Calculated surface energy and mean nearest-neighbour distance for films with (001) faces

This table holds calculated surface energy and mean nearest-neighbour distance for 13 films with (001) faces. The method was CHGNet 0.3.0, and the program the chgnet package.

```
crystal      crystal structure    film  surface energy (J/m²)  mean nearest-neighbour distance (Å)
Cu(001)                    fcc  14.3 Å                   1.02                               2.5423
Rh(001)                    fcc  17.0 Å                   1.78                               2.6941
CrF2(001)               P2_1/c   7.1 Å                   0.53                               2.0169
ZrO2(001)               P2_1/c  10.6 Å                   0.99                               2.0260
SnO2(001)                 Pbcn   7.9 Å                   1.05                               2.0447
TiN(001)             rock salt  14.9 Å                   0.79                               2.0817
NaMoF6(001)              Fm-3m   4.2 Å                   0.11                               1.9592
Cs2Se(001)                Pnma  21.4 Å                   0.06                               3.5429
GdP(001)             rock salt  14.1 Å                   0.50                               2.8299
Nb(001)                    bcc   4.9 Å                   1.98                               2.8101
HfNbO4(001)             I4_1/a   7.8 Å                   0.55                               1.9763
HfSi(001)                 Pnma   7.8 Å                   1.40                               2.5462
Co(001)                    fcc  13.8 Å                   1.61                               2.4363
```

Of all entries, Nb(001) has the highest surface energy (1.98 J/m²) and Cs2Se(001) the lowest (0.06 J/m²). The mean nearest-neighbour distance does not follow the surface energy in any evident way here.